For 19 crystals of space group P3m1, the effective hole mass, band gap, effective electron mass and volume per atom given here come from PBEsol calculations run in VASP.

| crystal | hole mass (mₑ) | band gap (eV) | electron mass (mₑ) | volume per atom (Å³) |
|---|---|---|---|---|
| AlGaIn6N8 | 0.140 | 0.32 | 0.05 | 14.2 |
| Al2InAs3 | 0.157 | 0.79 | 0.06 | 24.6 |
| ZnCd3Te4 | 0.168 | 0.66 | 0.07 | 32.6 |
| Zn2Cd4Se5S | 0.225 | 0.60 | 0.07 | 25.7 |
| BeCd5Se3S3 | 0.297 | 0.72 | 0.11 | 24.7 |
| Zn2Cd4SeS5 | 0.332 | 0.64 | 0.11 | 23.4 |
| Mg2Zn3CdSe6 | 0.384 | 1.04 | 0.11 | 24.6 |
| Mg3Cd3Te5Se | 0.288 | 0.71 | 0.12 | 32.7 |
| Cd5PbSe3S3 | 0.389 | 0.90 | 0.20 | 28.0 |
| Mg4TeSe2S | 0.503 | 1.37 | 0.22 | 26.8 |
| YAl3N4 | 0.787 | 2.29 | 0.31 | 12.1 |
| ScInBN3 | 0.641 | 1.11 | 0.38 | 9.7 |
| ZnSnSe2 | 0.367 | 0.32 | 0.38 | 28.6 |
| YSc2Ga3N6 | 0.624 | 0.69 | 0.39 | 10.8 |
| YScAl2In2N6 | 0.693 | 1.39 | 0.51 | 11.2 |
| ScBi3O6 | 0.681 | 1.46 | 0.62 | 14.1 |
| ScAl4BN6 | 1.068 | 2.33 | 0.76 | 10.3 |
| Zn2GeO3 | 2.262 | 0.43 | 0.80 | 13.1 |
| ScAl3N4 | 1.334 | 3.01 | 0.93 | 11.4 |

Crystals with a larger effective hole mass mostly have a larger effective electron mass as well, though not without exception. Compare YAl3N4 with YSc2Ga3N6: the effective hole mass is 0.787 mₑ against 0.624 mₑ, while the effective electron mass is 0.31 mₑ against 0.39 mₑ, so the effective electron mass of YAl3N4 is smaller despite its larger effective hole mass. Another counterexample comes from Mg4TeSe2S, whose effective hole mass (0.503 mₑ) is larger than that of ZnSnSe2 (0.367 mₑ). Its effective electron mass, however, is smaller, at 0.22 mₑ versus 0.38 mₑ for ZnSnSe2. For the 6 crystals that contain scandium, the mean effective electron mass comes to 0.60 mₑ, while the other crystals give 0.20 mₑ.